### Results for point defects in crystals that contain germanium: distance to the site's neighbours, change in volume per atom and density of states near the Fermi level

Calculations with PBE in Quantum ESPRESSO 7.5 yield the distance to the site's neighbours, change in volume per atom and density of states near the Fermi level for 12 point defects in crystals that contain germanium. These values make up the table.

```
crystal,crystal structure,defect,mean distance to neighbours (Å),change in volume (%),DOS within 0.4 eV of the Fermi level (states/eV per atom)
Co3PtSi3Ge,R3,16.7% Ga,2.744,6.6,0.484
CaPd2Ge2,I4/mmm,"Pb-doped, cell of 25 atoms",2.814,3.8,0.460
Cr3Ge,Pm-3n,16.7% V,2.682,1.7,0.707
GePb,zinc blende,6.25% Bi,2.831,0.6,0.209
Zr5Ge3,P6_3/mcm,16.7% Ga,2.975,0.4,0.561
Mo5Ge3,I4/mcm,16.7% As,2.657,0.1,0.730
MoSiGe,I4mm,20% W,2.680,0.1,0.189
La2Pd3IrGe4,P4mm,25% Zn,2.548,-0.1,0.638
NiPdGe,P4/nmm,25% Co,2.450,-0.3,0.272
LaPd2Ge2,Fmmm,"25% Al, +1.6% biaxial strain in the (110) plane",2.538,-0.4,0.646
Si4GeC3,P-43m,25% N,1.939,-5.8,0.049
Si5Ge3Sn2,R3m,20% Mn,2.366,-12.6,0.353
```

The change in volume per atom is largest for Co3PtSi3Ge with 16.7% Ga (6.6 %). It is smallest for Si5Ge3Sn2 with 20% Mn (-12.6 %). Where the distance to the site's neighbours is larger, the change in volume per atom is usually larger too. Compare Zr5Ge3 with 16.7% Ga with Co3PtSi3Ge with 16.7% Ga. The distance to the site's neighbours is 2.975 Å for Zr5Ge3 with 16.7% Ga and 2.744 Å for Co3PtSi3Ge with 16.7% Ga. The change in volume per atom, however, is 0.4 % for Zr5Ge3 with 16.7% Ga and 6.6 % for Co3PtSi3Ge with 16.7% Ga, so it is smaller for Zr5Ge3 with 16.7% Ga.